Computed minimum direct gaps of selected crystals that contain tin

This table collects calculated minimum direct gaps for 15 crystals that contain tin, obtained with HSE06 in VASP. Before these calculations, the structures were relaxed with a different method, rev-vdW-DF2. The mean atomic mass is taken from the formula, so it is not an output of the calculations.

```
crystal       structure  minimum direct gap (eV)  mean atomic mass (u)
SnPbTeS             R3m                     1.77                   121
SnPbSeS            Amm2                     1.13                   109
HgSnS2            P-6m2                     0.77                    96
Sn4TeSeS2            Pm                     1.13                    93
SnPbO2               Cm                     2.30                    89
HfSn2Se3S3         P3m1                     1.74                    83
ZrHfSn2Se4S4       P3m1                     1.68                    79
Ti2Sn2Se7S         P3m1                     0.79                    77
PtSn2SeS5          P3m1                     2.01                    75
GeSn2Se3S3         P3m1                     1.12                    71
Sn2S3              Pnma                     1.16                    67
ZrSn2S6           P-3m1                     2.32                    58
CdGe2SnO4          I4mm                     1.43                    55
CaSnCl4          P4/nmm                     4.11                    50
MgGe2SnS5          P3m1                     0.70                    50
```

The minimum direct gap ranges from 0.70 eV for MgGe2SnS5 to 4.11 eV for CaSnCl4. The mean atomic mass does not follow the minimum direct gap in any clear way for these crystals.